**Table of densities of states near the Fermi level: crystals that contain aluminium**

For this table we calculated the densities of states near the Fermi level of 10 crystals that contain aluminium, using LDA (VWN) as implemented in FLEUR. Before these calculations, the crystal structures had been relaxed with PBE. No calculation was needed for the mean atomic mass, because it is set by the formula of each crystal.

| crystal | structure | mean atomic mass (u) | DOS within 0.2 eV of the Fermi level (states/eV per atom) |
|---|---|---|---|
| TiAl2 | Cmmm | 33.94 | 0.453 |
| TiNbAl6 | Cmmm | 37.83 | 0.325 |
| Al3Ni2 | P-3m1 | 39.67 | 0.274 |
| Al5Ag | C2/m | 40.46 | 0.344 |
| TiAl2Ag | Heusler | 52.43 | 0.904 |
| Al4Ni3Pt | R3 | 59.89 | 0.271 |
| Al4Pb | R-3m | 63.03 | 0.438 |
| AlTlNi2 | P4/mmm | 87.19 | 0.477 |
| AlBi3N4 | P-43m | 88.74 | 0.368 |
| AlIr | CsCl type | 109.60 | 0.259 |

The density of states near the Fermi level spans from 0.259 states/eV per atom for AlIr up to 0.904 states/eV per atom for TiAl2Ag. Knowing the mean atomic mass of a crystal here tells you little about its density of states near the Fermi level.